Table of mean nearest-neighbour distances for crystals that contain oxygen

This report covers 9 crystals that contain oxygen. Their mean nearest-neighbour distances were obtained from PBEsol+U calculations carried out with VASP 6.6.1. The mean atomic mass in the table is not a result of the calculations but follows directly from the formula.

<table>
<tr><th>crystal</th><th>mean nearest-neighbour distance (Å)</th><th>mean atomic mass (u)</th></tr>
<tr><td>ZrHfTi2O8 (P422)</td><td>1.943</td><td>41.1</td></tr>
<tr><td>MgO (rock salt)</td><td>2.105</td><td>20.2</td></tr>
<tr><td>SrHfO3 (I4/mcm)</td><td>2.170</td><td>62.8</td></tr>
<tr><td>Be3CdO4 (I-42m)</td><td>1.738</td><td>25.4</td></tr>
<tr><td>SiGeO4 (Cmmm)</td><td>1.811</td><td>27.5</td></tr>
<tr><td>SiO2 (Fd-3m)</td><td>1.610</td><td>20.0</td></tr>
<tr><td>MgBe3O4 (I-42m)</td><td>1.697</td><td>14.4</td></tr>
<tr><td>TiIrO4 (P2_1/c)</td><td>1.958</td><td>50.7</td></tr>
<tr><td>BaHfAl2O6 (R32)</td><td>1.987</td><td>46.6</td></tr>
</table>

Most crystals with a higher mean atomic mass also show a larger mean nearest-neighbour distance, but this holds as a tendency rather than a rule. Compare ZrHfTi2O8 with MgO. Although ZrHfTi2O8 has a higher mean atomic mass (41.1 u versus 20.2 u), its mean nearest-neighbour distance is smaller (1.943 Å versus 2.105 Å). MgO and SiO2 have almost the same mean atomic mass, 20.2 u and 20.0 u, but their mean nearest-neighbour distance differs clearly, 2.105 Å against 1.610 Å.